### Computed values of density, formation energy and mean nearest-neighbour distance for crystals that contain carbon

Listed below are the calculated density, formation energy and mean nearest-neighbour distance of 16 crystals that contain carbon. All values come from r2SCAN calculations carried out in VASP.

```
crystal    structure  density (g/cm³)  formation energy (eV/atom)  mean nearest-neighbour distance (Å)
Nb3MoCN2        I4mm              8.3                      -0.772                               2.1386
TiAl3C3     P6_3/mmc              3.6                      -0.437                               2.0303
Ta5NbV2C8       P2/m             11.6                      -0.665                               2.1848
Hf5P3CN           Cm             10.7                      -1.295                               2.3267
Ge3C          P6_3mc              5.6                       0.564                               2.1296
LaB2C2        P4/mbm              5.3                      -0.580                               1.7959
TiAlMoC        P-3m1              5.6                      -0.540                               2.2736
Zr2Hf2CN3         Cm             10.2                      -1.821                               2.2640
VSi3C4          P3m1              3.6                      -0.196                               1.8924
Nb2CS       P6_3/mmc              6.9                      -0.980                               2.3112
TaNb5C6          P-6              8.1                      -0.214                               2.1660
Si5GeSnC5         Pm              4.3                       0.181                               1.9563
Si5C           P-6m2              2.5                       0.277                               2.1301
GePbC2          P3m1              8.2                       0.992                               2.0087
Si5PbC6           Cm              5.1                       0.042                               1.9048
Hf2TaC3         C2/m             13.3                      -1.065                               2.2658
```

As a general tendency, the mean nearest-neighbour distance is smaller where the formation energy is higher. One exception concerns Si5C and LaB2C2. The formation energy is higher for Si5C (0.277 eV/atom) than for LaB2C2 (-0.580 eV/atom), while the mean nearest-neighbour distance of Si5C, at 2.1301 Å, is larger than that of LaB2C2, at 1.7959 Å. Among these crystals, the mean nearest-neighbour distance of Hf5P3CN is the largest, at 2.3267 Å. That of LaB2C2 is the smallest, at 1.7959 Å.